# Point defects in crystals that contain copper: distance to the site's neighbours and density of states near the Fermi level

The distance to the site's neighbours and density of states near the Fermi level below are computed values. We got them with r2SCAN in the unnamed code, for 13 point defects in crystals that contain copper.

```
crystal    crystal structure                      defect  mean distance to neighbours (Å)  DOS within 0.4 eV of the Fermi level (states/eV per atom)
Al3NiCuPt                R3m  Zn-doped, cell of 24 atoms                             2.69                                                      0.486
LuCu5                  F-43m  Pt-doped, cell of 24 atoms                             2.53                                                      0.444
Al2Ni3Cu3              P-4m2  Au-doped, cell of 32 atoms                             2.60                                                      0.363
In4CuAg                 I422  Li-doped, cell of 24 atoms                             2.92                                                      0.360
Al2Cu                 I4/mcm                    6.25% Nb                             2.64                                                      0.347
NaCu2            cubic Laves  Pb-doped, cell of 24 atoms                             3.00                                                      0.308
SrCu2O3                 Cmmm                     8.33% F                             2.07                                                      0.300
Al4Cu15               P4/mmm                    6.67% Li                             2.60                                                      0.293
CuAu                  P4/mmm                      25% Ag                             2.74                                                      0.287
CuAg5Sn2                  Pm                    12.5% Cd                             2.94                                                      0.270
AlCu3                 P2_1/m                    12.5% Zn                             2.61                                                      0.269
AlCuPt2               P4/mmm  Au-doped, cell of 32 atoms                             2.76                                                      0.205
CaCuO2                P4/mmm  Te-doped, cell of 32 atoms                             2.00                                                      0.133
```

The density of states near the Fermi level runs from 0.133 states/eV per atom for Te-doped CaCuO2 up to 0.486 states/eV per atom for Zn-doped Al3NiCuPt. In this set of crystals, the density of states near the Fermi level and the distance to the site's neighbours don't show a clear connection.